**Elastic constant C13 and shear modulus of crystals of space group I-4m2 that contain germanium**

For each of 6 crystals of space group I-4m2 that contain germanium, the table shows the elastic constant C13 and shear modulus. These are calculated values (PET-OMat-S, UPET).

| crystal | C13 (GPa) | shear modulus (GPa) |
|---|---|---|
| SrEuGe4 | 36.21 | 10.3 |
| SrZnPdGe2 | 54.78 | 29.1 |
| Ge2Sn3C | 42.78 | 31.3 |
| LaCoCuGe2 | 73.00 | 51.2 |
| HfGeO4 | 131.89 | 57.7 |
| Si4GeC5 | 116.10 | 172.8 |

The range of shear modulus runs from 10.3 GPa for SrEuGe4 up to 172.8 GPa for Si4GeC5. The shear modulus mostly goes up with the elastic constant C13. Compare SrZnPdGe2 and Ge2Sn3C. The elastic constant C13 is 54.78 GPa for SrZnPdGe2 and 42.78 GPa for Ge2Sn3C, so SrZnPdGe2 has the higher elastic constant C13. Still, its shear modulus of 29.1 GPa is lower than the 31.3 GPa of Ge2Sn3C.